Density of states near the Fermi level and volume per atom for a set of crystals that contain strontium

For 12 crystals that contain strontium, the density of states near the Fermi level and volume per atom were calculated with LAK using VASP, and the results are collected in the following table.

```
crystal,structure,DOS within 0.2 eV of the Fermi level (states/eV per atom),volume per atom (Å³)
Sr2TiBiO6,Fm-3m,0.194,14.30
BaSrZrNbO6,F-43m,0.246,14.54
Sr2NbBiO6,P4/mmm,0.123,15.70
SrAg2Si2,I4/mmm,0.289,21.22
SrSnS3,cubic perovskite,0.377,25.35
SrAl2In2,Imm2,0.214,26.24
SrGa2,P6/mmm,0.414,26.59
SrPtSn3,I4mm,0.307,27.49
Sr3InO,Pm-3m,0.776,29.21
SrSnSe3,cubic perovskite,0.489,30.28
Sr2N,R-3m,0.287,30.42
SrMg2Pb,P4/mmm,0.487,31.39
```

At one end of the range lies SrMg2Pb, with a volume per atom of 31.39 Å³. At the other lies Sr2TiBiO6, with 14.30 Å³. Where the volume per atom is larger, the density of states near the Fermi level is mostly higher too. Sr2N and SrGa2 run against this tendency: the volume per atom of Sr2N is larger (30.42 Å³ against 26.59 Å³), yet its density of states near the Fermi level is lower (0.287 states/eV per atom against 0.414 states/eV per atom). Further, the density of states near the Fermi level of SrAl2In2 (0.214 states/eV per atom) is lower than that of SrAg2Si2 (0.289 states/eV per atom), even though SrAl2In2 has the larger volume per atom of the two, with 26.24 Å³ against 21.22 Å³. Whether all of these crystals can actually be made is not shown by calculations of this kind, and some of them exist only on paper.